Results for copper interstitials: defect formation energy and maximum shift of a host atom

This table contains defect formation energy and maximum shift of a host atom of 9 copper interstitials, computed at the rev-vdW-DF2 level with VASP 6.6.1.

| crystal | crystal structure | defect | defect formation energy (eV) | max. shift of a host atom (Å) |
|---|---|---|---|---|
| Ge2Sb2Te5 | P-3m1 | Cu interstitial, cell of 37 atoms | 0.9 | 0.60 |
| WTe2 | P6_3/mmc | Cu interstitial, cell of 25 atoms | 1.4 | 0.34 |
| Mg3ICl5 | P31m | Cu interstitial, cell of 28 atoms | 3.5 | 0.32 |
| PbBi2Te4 | R3m | Cu interstitial, cell of 29 atoms | 0.6 | 0.30 |
| Pb2SeS | P4/nmm | Cu interstitial, cell of 33 atoms | 1.2 | 0.25 |
| HfPtSe4 | P-3m1 | Cu interstitial, cell of 25 atoms | 0.5 | 0.23 |
| MoS2 | P6_3/mmc | Cu interstitial, cell of 25 atoms | 1.4 | 0.18 |
| WMoS4 | P-6m2 | Cu interstitial, cell of 25 atoms | 1.5 | 0.18 |
| Sc2Ge2Te5 | P-3m1 | Cu interstitial, cell of 37 atoms | 0.7 | 0.07 |

The Cu interstitial in Ge2Sb2Te5 shows the largest maximum shift of a host atom of the table and the Cu interstitial in Sc2Ge2Te5 the smallest. No consistent tendency links the maximum shift of a host atom to the defect formation energy among the listed crystals.

All defects are taken as neutral. Their energies refer to atoms exchanged with the pure elements.